Density of states near the Fermi level, mean nearest-neighbour distance and degree of spin polarisation near the Fermi level across crystals that contain lead

Listed here are 6 crystals that contain lead, each with its density of states near the Fermi level, mean nearest-neighbour distance and degree of spin polarisation near the Fermi level as calculated in VASP 6.6.1 at the PBEsol level.

```
crystal         structure  DOS within 0.2 eV of the Fermi level (states/eV per atom)  mean nearest-neighbour distance (Å)  degree of spin polarisation (%)
LiTbPb       half-Heusler                                                       3.79                                 2.87                             95.8
CrPbTeS               R3m                                                       0.45                                 2.68                             36.6
Fe3Co3Pb2C2         P-4m2                                                       0.90                                 2.08                             11.9
RuPbSO3              Amm2                                                       0.71                                 2.05                              6.4
Ti2SnPbO6            Pmm2                                                       0.39                                 1.97                             12.8
VPbO3                P4mm                                                       0.41                                 1.93                            100.0
```

LiTbPb shows the largest mean nearest-neighbour distance in this set, 2.87 Å, and VPbO3 the smallest, 1.93 Å. The density of states near the Fermi level and the mean nearest-neighbour distance broadly move together here, with a higher density of states near the Fermi level typically paired with a larger mean nearest-neighbour distance. Fe3Co3Pb2C2 and CrPbTeS break the pattern: Fe3Co3Pb2C2 has the higher density of states near the Fermi level of the two (0.90 states/eV per atom versus 0.45 states/eV per atom), and still its mean nearest-neighbour distance (2.08 Å) is smaller than that of CrPbTeS (2.68 Å).